Calculated density of states near the Fermi level and Fermi velocity of crystals of three elements

Calculations with PBEsol in VASP 6.6.1 give the density of states near the Fermi level and Fermi velocity of the 11 crystals of three elements listed below. No calculation enters the mean atomic mass, which is fixed by the formula of each crystal.

```
crystal,structure,mean atomic mass (u),DOS within 0.2 eV of the Fermi level (states/eV per atom),mean Fermi velocity (×10⁵ m/s)
CuBiS2,R3m,84.16,0.49,4.5
InCuAg2,I-4m2,98.53,0.29,12.2
MgGaIn,I-4m2,69.62,0.44,12.4
NbInSi2,R3m,65.97,0.44,4.6
Li2AgGe,F-43m,48.59,0.27,9.5
PtRh2Mo,Pmm2,124.21,1.04,3.5
Ga2PdPt,P4/mmm,110.24,0.35,8.3
TaWN2,Imm2,98.20,0.34,5.6
AlNiRu2,Heusler,71.95,1.13,2.8
CoCuS2,R-3m,46.65,0.61,2.8
MoSiN2,P4/mmm,38.01,0.56,6.0
```

There is a tendency for the density of states near the Fermi level to be lower in crystals whose Fermi velocity is higher. The tendency does not hold for MgGaIn and TaWN2. The Fermi velocity of MgGaIn is higher (12.4 ×10⁵ m/s against 5.6 ×10⁵ m/s), but its density of states near the Fermi level is higher (0.44 states/eV per atom against 0.34 states/eV per atom).